## Overview of volume per atom and density in crystals with the spinel structure

MACE 0.3.16 calculations at the MACE-MPA-0 level provide the volume per atom and density listed here for 12 crystals with the spinel structure.

\begin{tabular}{lrr}
\hline
crystal & volume per atom (Å³) & density (g/cm³) \\
\hline
CoNi2O4 & 10.2 & 5.56 \\
LiTi2O4 & 10.7 & 3.68 \\
GeFe2O4 & 11.3 & 5.23 \\
MgFe2O4 & 11.4 & 4.17 \\
ZnIn2O4 & 13.2 & 6.44 \\
Co2NiS4 & 14.6 & 4.94 \\
Cr2CuS4 & 17.3 & 4.05 \\
Cr2CdS4 & 19.6 & 4.16 \\
Cr2HgS4 & 19.8 & 5.18 \\
Al2CdS4 & 19.8 & 3.52 \\
ZnIn2S4 & 22.0 & 4.56 \\
ZnIn2Se4 & 25.7 & 5.63 \\
\hline
\end{tabular}

- With 25.7 Å³, ZnIn2Se4 has the largest volume per atom listed, while CoNi2O4 has the smallest at 10.2 Å³.
- There is no clear link between volume per atom and density among these crystals.
- For reference, the density equals the mean atomic mass over the volume per atom, and a factor of 1.6605 converts u/Å³ to g/cm³.